Change in volume per atom and distance to the site's neighbours of point defects in crystals that contain tin

Here we look at 9 point defects in crystals that contain tin. For each one, the change in volume per atom and distance to the site's neighbours were calculated with PET-OMat-S, using UPET.

```
crystal,crystal structure,defect,change in volume (%),mean distance to neighbours (Å)
Cu2ZnSnS4,I-4,"Ag-doped, cell of 32 atoms",0.984,2.500
Mg2SnO4,Imma,"Cu-doped, cell of 28 atoms",0.018,2.039
Pd2Pt2GeSn,Pmmm,25% In,2.832,2.952
Sn4Pb2Se3S3,Pm,25% Sb,-0.039,2.951
Sn2TiO4,P4_2/mbc,"Bi-doped, cell of 28 atoms",7.284,2.326
Si4GeSn3,P-43m,12.5% Ga,0.920,2.589
Ge5Sn3,P3m1,16.7% In,0.030,2.709
Si5Sn,P3m1,20% Ga,3.413,2.468
Si5Ge5Sn2,Pm,"Sb-doped, cell of 24 atoms",2.891,2.743
```

There is no clear link between the distance to the site's neighbours and the change in volume per atom among these crystals. Of the crystals in the table, Bi-doped Sn2TiO4 has the largest change in volume per atom, at 7.284 %, and Sn4Pb2Se3S3 with 25% Sb has the smallest, at -0.039 %.